## Table of estimated Vickers hardness, elastic constant C44, transverse speed of sound and mean nearest-neighbour distance for crystals with the zinc-blende structure

We calculated the estimated Vickers hardness, elastic constant C44, transverse speed of sound and mean nearest-neighbour distance of 7 crystals with the zinc-blende structure with r2SCAN+D3(BJ). The calculations were run in VASP, and the results are collected in the table below.

```json
[
  {"crystal": "SiC", "estimated Vickers hardness (GPa)": 31, "C44 (GPa)": 268, "transverse speed of sound (km/s)": 8.0, "mean nearest-neighbour distance (Å)": 1.8797},
  {"crystal": "BP", "estimated Vickers hardness (GPa)": 27, "C44 (GPa)": 204, "transverse speed of sound (km/s)": 7.7, "mean nearest-neighbour distance (Å)": 1.9544},
  {"crystal": "AlP", "estimated Vickers hardness (GPa)": 8, "C44 (GPa)": 68, "transverse speed of sound (km/s)": 4.7, "mean nearest-neighbour distance (Å)": 2.3598},
  {"crystal": "GaAs", "estimated Vickers hardness (GPa)": 7, "C44 (GPa)": 60, "transverse speed of sound (km/s)": 3.0, "mean nearest-neighbour distance (Å)": 2.4425},
  {"crystal": "GaSb", "estimated Vickers hardness (GPa)": 5, "C44 (GPa)": 40, "transverse speed of sound (km/s)": 2.4, "mean nearest-neighbour distance (Å)": 2.6414},
  {"crystal": "AlSb", "estimated Vickers hardness (GPa)": 5, "C44 (GPa)": 42, "transverse speed of sound (km/s)": 2.8, "mean nearest-neighbour distance (Å)": 2.6648},
  {"crystal": "InSb", "estimated Vickers hardness (GPa)": 3, "C44 (GPa)": 30, "transverse speed of sound (km/s)": 2.0, "mean nearest-neighbour distance (Å)": 2.8239}
]
```

Broadly, the mean nearest-neighbour distance moves against the estimated Vickers hardness: a higher estimated Vickers hardness mostly goes with a smaller mean nearest-neighbour distance. Consider AlSb 2.6648 Å, GaSb 2.6414 Å, InSb 2.8239 Å. One element moves down its group while the rest stay the same, yet the mean nearest-neighbour distance goes up at some steps and down at others. The mean nearest-neighbour distance ranges from 1.8797 Å for SiC to 2.8239 Å for InSb.